**Computed transverse speed of sound, Young's modulus and Poisson's ratio of selected crystals of space group Pm**

Listed below are the calculated transverse speed of sound, Young's modulus and Poisson's ratio of 8 crystals of space group Pm. The calculations were done with Stillinger-Weber in LAMMPS. The mean atomic mass is given for reference. It depends only on the formula and was not computed.

```
crystal	transverse speed of sound (km/s)	mean atomic mass (u)	Young's modulus (GPa)	Poisson's ratio
Zn3CdSeS3	2.725	60.5	89	0.306
Zn4TeSeS2	2.719	66.5	94	0.317
Zn5Hg3S8	2.243	74.1	77	0.352
Cd4TeSeS2	2.401	90.0	78	0.257
ZnCd2HgSe3S	2.196	95.0	76	0.286
Cd4Hg4SeS7	2.209	97.2	80	0.287
Zn2CdHgTe2Se2	1.925	107.1	61	0.310
Zn2Hg2Te3S	1.575	118.3	47	0.361
```

In most cases, a higher transverse speed of sound goes together with a lower mean atomic mass. The trend does not hold for Cd4TeSeS2 and Zn5Hg3S8. Although Cd4TeSeS2 has the higher transverse speed of sound of the two (2.401 km/s against 2.243 km/s), its mean atomic mass is higher than that of Zn5Hg3S8 (90.0 u against 74.1 u). The mean transverse speed of sound is 2.030 km/s for the 5 crystals that contain mercury and 2.615 km/s for all other entries. The transverse speed of sound is highest for Zn3CdSeS3 (2.725 km/s) and lowest for Zn2Hg2Te3S (1.575 km/s).